Calculated work function and density of states near the Fermi level for films with (100) faces

The table gives calculated work function and density of states near the Fermi level for 13 films with (100) faces. The calculations were done in VASP at the RPBE level. All crystal structures come from an earlier relaxation with PBEsol.

| crystal | crystal structure | film | work function (eV) | DOS within 0.2 eV of the Fermi level (states/eV per atom) |
|---|---|---|---|---|
| TiTa2W3(100) | – | 10 Å, Ti at the surface | 3.601 | 1.22 |
| FeCo2Ni2(100) | C2/m | 14.2 Å | 4.417 | 1.12 |
| TiVSi2(100) | Immm | 5.1 Å | 3.961 | 0.74 |
| TiAl3(100) | I4/mmm | 7.6 Å | 4.270 | 0.74 |
| NiPtGe(100) | Pmmn | 7.0 Å | 4.629 | 0.69 |
| MnP(100) | Pnma | 5.1 Å | 4.714 | 0.69 |
| ZrCuSiAs(100) | P4/nmm | 3.6 Å | 4.567 | 0.65 |
| TiNiSi2(100) | Pmn2_1 | 3.8 Å | 4.384 | 0.58 |
| YNi2B2C(100) | I4/mmm | 5.3 Å | 3.902 | 0.52 |
| NiPdGe2(100) | Pmn2_1 | 7.0 Å | 4.366 | 0.46 |
| ZrNiGe2(100) | Pmn2_1 | 7.8 Å | 3.891 | 0.46 |
| Li2Sn5(100) | P4/mbm | 5.1 Å | 3.618 | 0.43 |
| Pd2SiGe(100) | P2_1 | 4.9 Å | 4.384 | 0.27 |

The work function ranges from 3.601 eV for TiTa2W3(100) up to 4.714 eV for MnP(100). The work function and the density of states near the Fermi level do not seem to be connected in any clear way here. Although TiTa2W3(100) and Li2Sn5(100) are very close in work function, at 3.601 eV and 3.618 eV, their densities of states near the Fermi level of 1.22 states/eV per atom and 0.43 states/eV per atom are far apart.